Crystals of space group P-43m: density and Grüneisen parameter

Here are 12 crystals of space group P-43m with their density and Grüneisen parameter. These values come from PET-OMAD-S calculations run in UPET 0.3.1.

| crystal | density (g/cm³) | Grüneisen parameter at 300 K |
|---|---|---|
| Zr3TiNi4Sn4 | 7.829 | 1.597 |
| Ga4SbN3 | 6.141 | 1.062 |
| Cu3AgI4 | 5.949 | 1.006 |
| Ni4Si5Ge3 | 5.926 | 1.669 |
| Ga3InSb4 | 5.612 | 0.662 |
| Ge5Sn3 | 5.515 | 0.458 |
| Zn3CdSe4 | 5.459 | 0.719 |
| Li4MgZn3As4 | 4.316 | 1.234 |
| Si4GeC3 | 3.627 | 0.418 |
| Al4As3P | 3.393 | 0.472 |
| Si7Sn | 3.035 | 0.366 |
| Al3BP4 | 2.489 | 0.529 |

If you sort by density, Zr3TiNi4Sn4 comes out on top with 7.829 g/cm³ and Al3BP4 at the bottom with 2.489 g/cm³. As a rough rule, crystals with a larger Grüneisen parameter here also tend to have a higher density, though not in every case.

Li4MgZn3As4 and Ga3InSb4 go against the trend. The Grüneisen parameter is larger for Li4MgZn3As4 (1.234 versus 0.662), but the density of Li4MgZn3As4 (4.316 g/cm³) is lower than that of Ga3InSb4 (5.612 g/cm³). Al3BP4 and Si4GeC3 are also an exception. The Grüneisen parameter of Al3BP4 (0.529) is larger than that of Si4GeC3 (0.418), and still the density of Al3BP4 (2.489 g/cm³) is lower than the 3.627 g/cm³ of Si4GeC3.